For 19 crystals that contain silicon we calculated the density of states near the Fermi level and Fermi velocity with r2SCAN+rVV10 in VASP 6.6.1, and the results are in the table below. We relaxed the structures with r2SCAN first and then ran the calculations on them. The mean atomic mass column is taken from the formula rather than from the calculations.

```
crystal	structure	mean atomic mass (u)	DOS within 0.2 eV of the Fermi level (states/eV per atom)	mean Fermi velocity (×10⁵ m/s)
TiWSiC	R3m	67.95	0.7	3.89
NiPtSi2	P4mm	77.49	0.2	5.87
YbSi	Cmcm	100.57	0.3	3.85
CoSi2	fluorite	38.37	0.3	7.87
ZrTiSi2	Pmmm	48.82	0.5	4.96
NbWSiC	R3m	79.21	0.8	4.01
CdSiN2	R-3m	42.13	0.2	2.26
Si3C	R3m	24.07	0.2	6.73
Ni2Si	antifluorite	48.49	0.7	4.42
Ni2AuSi	Heusler	85.61	0.5	6.97
MoSiC2	P3m1	37.01	0.3	3.67
YSi2	I4/mmm	48.36	0.3	8.44
HfSi	Cmmm	103.29	0.4	5.43
SiSn	rock salt	73.40	0.5	13.07
Ni2CuSi	Heusler	52.25	0.5	6.33
WSiC2	R3m	58.99	0.4	3.49
TaSi	Cmmm	104.52	0.4	8.82
NiSi	Pmmn	43.39	0.3	6.05
TaWSiC	R3m	101.22	0.7	4.33
```

Of all crystals in the table, SiSn has the highest Fermi velocity (13.07 ×10⁵ m/s) and CdSiN2 the lowest Fermi velocity (2.26 ×10⁵ m/s). For these crystals, knowing the mean atomic mass tells you little about the Fermi velocity. Averaged over the 4 crystals that contain tungsten, the Fermi velocity is 3.93 ×10⁵ m/s. For the rest it is 6.32 ×10⁵ m/s. Whether all of these crystals can be made is not something these calculations show, and a few of them exist only on paper.